## Computed defect formation energy, maximum shift of a host atom and outward shift of the neighbours for point defects in crystals that contain arsenic

Listed below are the defect formation energy, maximum shift of a host atom and outward shift of the neighbours of 8 point defects in crystals that contain arsenic. All values were calculated with PBE in GPAW.

\begin{tabular}{lrrrrr}
\hline
crystal & crystal structure & defect & defect formation energy (eV) & max. shift of a host atom (Å) & mean outward shift of neighbours (Å) \\
\hline
Al8As5P3 & Cm & As-on-Al antisite (site 1 of 8), cell of 32 atoms & 2.3 & 0.17 & 0.1 \\
FeAs2 & Pnnm & Fe vacancy, cell of 23 atoms & 1.4 & 0.10 & 0.0 \\
Al2AsP & P3m1 & As vacancy, cell of 35 atoms & 3.8 & 0.57 & -0.1 \\
AlAs & zinc blende & Al-on-As antisite, cell of 32 atoms & 2.8 & 0.10 & 0.1 \\
Al4As3P & Pmm2 & As-on-Al antisite (next to 4 As), cell of 32 atoms & 2.3 & 0.14 & 0.1 \\
GaAlAs2 & R3m & As vacancy (next to 3 Al and 1 Ga), cell of 27 atoms & 3.9 & 0.41 & -0.2 \\
Al2In4AsP5 & Pm & P vacancy (site 4 of 5), cell of 23 atoms & 2.8 & 0.54 & -0.2 \\
Ga3BAs4 & P-43m & As-on-B antisite, cell of 32 atoms & 0.4 & 0.43 & 0.4 \\
\hline
\end{tabular}

The As vacancy in GaAlAs2 has the highest defect formation energy in the table (3.9 eV), and the As-on-B antisite in Ga3BAs4 has the lowest defect formation energy (0.4 eV). A larger outward shift of the neighbours mostly goes with a lower defect formation energy. Compared with the Fe vacancy in FeAs2, the Al-on-As antisite in AlAs has the larger outward shift of the neighbours (0.1 Å against 0.0 Å), yet its defect formation energy is higher, at 2.8 eV against 1.4 eV. The defects considered are neutral, and the pure elements serve as the reservoirs for exchanged atoms.